Crystals of space group R-3m: calculated mean nearest-neighbour distance and density

For 21 crystals of space group R-3m, the mean nearest-neighbour distance and density were calculated with MACE-MPA-0 using MACE 0.3.16 and are given below. The mean atomic mass is not a calculated result but follows directly from the formula.

| crystal | mean atomic mass (u) | mean nearest-neighbour distance (Å) | density (g/cm³) |
|---|---|---|---|
| Hg2TeSe | 152 | 2.97 | 9.32 |
| AlCo | 43 | 2.48 | 5.85 |
| Na4BiSb3Se8 | 81 | 2.96 | 5.04 |
| SrPbF4 | 62 | 2.55 | 5.87 |
| TaCuN2 | 68 | 1.91 | 8.89 |
| MnNiS2 | 44 | 2.45 | 4.97 |
| HfW | 181 | 2.98 | 16.03 |
| SrPd4O8 | 49 | 2.12 | 5.24 |
| ScAgSe2 | 78 | 2.79 | 5.71 |
| Zn2Sn3O5 | 57 | 2.35 | 6.74 |
| Al4AuPd | 69 | 2.56 | 6.34 |
| Mn2GaTlNi4 | 77 | 2.48 | 9.53 |
| Sc3NO3 | 28 | 2.07 | 3.71 |
| Al4Ni | 33 | 2.61 | 3.72 |
| Eu2Al3Ga | 76 | 3.00 | 5.78 |
| GaHO2 | 26 | 2.00 | 5.32 |
| TiTa2Nb2C5 | 66 | 2.22 | 9.83 |
| NiAu | 128 | 2.70 | 14.39 |
| NaInSe2 | 74 | 2.86 | 4.98 |
| CdSnTe2 | 122 | 3.11 | 6.57 |
| LiNbN2 | 32 | 2.17 | 4.96 |

- Of the crystals listed, CdSnTe2 has the largest mean nearest-neighbour distance (3.11 Å) and TaCuN2 the smallest (1.91 Å).
- As a tendency, the mean nearest-neighbour distance is larger for the crystals with a higher mean atomic mass.
- TaCuN2 does not follow this tendency: its mean atomic mass is higher than that of Al4Ni (68 u compared with 33 u), yet its mean nearest-neighbour distance is smaller (1.91 Å compared with 2.61 Å).
- Eu2Al3Ga and NiAu form another exception. Although NiAu has the higher mean atomic mass of the two, at 128 u compared with 76 u, its mean nearest-neighbour distance of 2.70 Å is smaller than the 3.00 Å of Eu2Al3Ga.
- For Mn2GaTlNi4 and Eu2Al3Ga, the mean atomic mass is 77 u and 76 u, nearly the same, whereas the mean nearest-neighbour distance is 2.48 Å and 3.00 Å.